# A data brief on crystals of two elements: band gaps

For 15 crystals of two elements, the band gaps were calculated with HSE03, using VASP 6.6.1, and are listed in the table. These calculations start from structures that had already been relaxed with rev-vdW-DF2. The mean atomic mass is not a result of the calculations. It follows directly from the formula.

| crystal | mean atomic mass (u) | band gap (eV) |
|---|---|---|
| ZnCl2 (R-3m) | 45.4 | 5.442 |
| NiBr2 (CdI2 type) | 72.8 | 2.948 |
| SnBr2 (CdI2 type) | 92.8 | 2.434 |
| SnO (Pmn2_1) | 67.4 | 1.954 |
| SnO (Cmc2_1) | 67.4 | 1.910 |
| BN (rock salt) | 12.4 | 1.901 |
| WS2 (P6_3/mmc) | 82.7 | 1.397 |
| MoS2 (P6_3/mmc) | 53.4 | 1.290 |
| PbSe (Cmcm) | 143.1 | 1.134 |
| GeSe (Pnma) | 75.8 | 1.012 |
| HfSe2 (CdI2 type) | 112.1 | 0.871 |
| BAs (P-6m2) | 42.9 | 0.796 |
| BN (WC type) | 12.4 | 0.000 |
| SnO (zinc blende) | 67.4 | 0.000 |
| PtSe2 (CdI2 type) | 117.7 | 0.000 |

Across these entries, the mean atomic mass and the band gap vary without an evident pattern between them.